Listed below are 6 sheets that contain bismuth with their effective electron mass, ionisation energy and effective hole mass, each worked out in the unnamed plane-wave code with rVV10.

| crystal | form | electron mass (mₑ) | ionisation energy (eV) | hole mass (mₑ) |
|---|---|---|---|---|
| GeBi2Te4 | 2 layers | 0.10 | 5.060 | 0.322 |
| Bi3SbTe6 | single layer | 0.09 | 5.460 | 0.467 |
| BiSbTeSe2 | single layer | 0.09 | 5.815 | 0.507 |
| SiBiTe3 | 3 layers | 0.10 | 5.113 | 0.547 |
| Bi2Te3 | single layer | 0.08 | 5.504 | 0.555 |
| GeBiTe3 | single layer | 0.11 | 5.417 | 0.761 |

No crystal here goes above the ionisation energy of BiSbTeSe2, which is 5.815 eV, or below that of GeBi2Te4, which is 5.060 eV. As a rule of thumb, the effective electron mass tends to be smaller where the ionisation energy is higher. There are exceptions. GeBiTe3 goes against this: its ionisation energy is higher than that of GeBi2Te4 (5.417 eV against 5.060 eV), yet its effective electron mass is larger (0.11 mₑ against 0.10 mₑ).